The table below lists the band gap, mean nearest-neighbour distance, formation energy and density of 10 crystals that contain selenium, all of which I calculated with r2SCAN in VASP.

| crystal | structure | band gap (eV) | mean nearest-neighbour distance (Å) | formation energy (eV/atom) | density (g/cm³) |
|---|---|---|---|---|---|
| Mg2GaAgSe2S2 | Pmn2_1 | 2.38 | 2.386 | −1.07 | 3.9 |
| ZnCu2GeTeSe3 | P1 | 0.27 | 2.430 | −0.38 | 5.7 |
| Mg2SeS | Ima2 | 3.42 | 2.482 | −1.55 | 2.7 |
| Fe2Te3Se | Pm | 0.33 | 2.492 | −0.11 | 7.9 |
| Li4SeS | R-3m | 3.49 | 2.497 | −1.47 | 2.3 |
| Bi2SeO2 | I4/mmm | 0.82 | 2.516 | −1.07 | 9.4 |
| GePbSb2TeSe4 | Cm | 0.24 | 2.668 | −0.26 | 5.9 |
| InAgTeSe | Pc | 0.15 | 2.669 | −0.44 | 5.7 |
| Hg5Te2Se2S | Imm2 | 0.00 | 2.697 | −0.20 | 7.7 |
| Hg3Te2Se | Imm2 | 0.00 | 2.741 | −0.20 | 7.7 |

Of the crystals listed, Bi2SeO2 has the highest density, 9.4 g/cm³, and Li4SeS the lowest, 2.3 g/cm³. A higher density mostly goes with a higher formation energy in this table.

Bi2SeO2 has a higher density than GePbSb2TeSe4 (9.4 g/cm³ against 5.9 g/cm³), yet its formation energy is lower: −1.07 eV/atom against −0.26 eV/atom. A mean density of 4.2 g/cm³ for the 4 crystals that contain sulfur stands against a mean of 7.1 g/cm³ for all others.